The table lists the band gap and volume per atom of 8 crystals that contain iodine, calculated with PBEsol in VASP.

<table>
<tr><th>crystal</th><th>structure</th><th>band gap (eV)</th><th>volume per atom (Å³)</th></tr>
<tr><td>Al2Pt4P3I3</td><td>P3m1</td><td>0.000</td><td>20.5</td></tr>
<tr><td>RbAu3AsI</td><td>P3m1</td><td>0.154</td><td>31.4</td></tr>
<tr><td>LiInPI</td><td>R3m</td><td>0.623</td><td>24.4</td></tr>
<tr><td>InIO3</td><td>P6_3</td><td>0.000</td><td>15.2</td></tr>
<tr><td>TlI</td><td>rock salt</td><td>1.774</td><td>40.8</td></tr>
<tr><td>LuTi2S4I</td><td>P4/mmm</td><td>0.000</td><td>24.1</td></tr>
<tr><td>CsTiI3</td><td>cubic perovskite</td><td>0.000</td><td>37.0</td></tr>
<tr><td>CsRbHfI6</td><td>F-43m</td><td>1.979</td><td>42.0</td></tr>
</table>

Where the band gap is larger, the volume per atom is mostly larger too. Counter to this tendency, the volume per atom of LiInPI (24.4 Å³) is smaller than that of CsTiI3 (37.0 Å³), even though the band gap of LiInPI is larger (0.623 eV vs 0.000 eV). With PBEsol, calculated band gaps typically fall short of measured ones. These results do not establish that every crystal listed can be synthesised. Some are known only as calculated structures.